The table below lists the elastic constant C11, Poisson's ratio and elastic constant C12 of 9 crystals that contain tin. I calculated all values with PBE+D3(BJ) in CP2K 2026.2.

```
crystal                C11 (GPa)  Poisson's ratio  C12 (GPa)
ZnSnO3 (R32)               251.4           0.3424     135.51
MgSnO3 (R-3)               272.2           0.2672     109.86
SnO2 (rutile)              191.4           0.2999     147.61
CdSnAs2 (I-42d)             71.9           0.3115      43.08
LiMgSn (half-Heusler)       56.4           0.2585      26.38
SnSe2 (Fd-3m)               55.8           0.2422      25.37
Sn2SeS3 (P3m1)             119.1           0.2462      32.09
SnS2 (Fd-3m)                66.9           0.2251      28.80
MgCuSn (half-Heusler)      117.2           0.2385      42.64
```

In this table SnO2 has the highest elastic constant C12, 147.61 GPa, and SnSe2 the lowest, 25.37 GPa. Crystals with a higher elastic constant C12 mostly have a higher elastic constant C11 as well. I note an exception in SnO2 and MgSnO3: SnO2 has the higher elastic constant C12 (147.61 GPa, against 109.86 GPa for MgSnO3), while its elastic constant C11 of 191.4 GPa is lower than the 272.2 GPa of MgSnO3. Of the crystals in the table, 3 contain oxygen. Their mean elastic constant C12 is 130.99 GPa, against 33.06 GPa for the remaining ones.